**Calculated density, band gap and volume per atom of crystals of space group P-3m1**

We look at 9 crystals of space group P-3m1 in this table. The columns hold the density, band gap and volume per atom. Every value was calculated with VASP 6.6.1 using SCAN.

```
crystal    density (g/cm³)  band gap (eV)  volume per atom (Å³)
IrRu                 18.05          0.000                 13.49
GePb                  7.34          0.000                 31.66
Cd3Te2Se              7.11          0.000                 26.12
Li2InRhO4             4.90          0.886                 12.52
Li2GaRhO4             4.64          1.341                 11.21
Li2AlRhO4             4.05          1.889                 10.65
CsInMo2O8             3.94          4.620                 19.92
Si3Ge                 3.16          0.604                 20.63
CaMg2S3               2.67          3.283                 19.17
```

The values Li2AlRhO4 1.889 eV, Li2GaRhO4 1.341 eV, Li2InRhO4 0.886 eV form a clean series. Only one element changes, from group member to group member. The band gap goes down at every step. The density and the band gap tend to move in opposite directions in this table. A crystal with a higher density will most often have a smaller band gap. A few may break the pattern. Not every pair follows the trend. For Li2GaRhO4 the density is 4.64 g/cm³ and the band gap is 1.341 eV. For Si3Ge they are 3.16 g/cm³ and 0.604 eV. So Li2GaRhO4 has the higher density, but its band gap is larger. Now group the crystals. Take the 4 that contain oxygen. Their band gap averages 2.184 eV. For the rest, the average is 0.777 eV.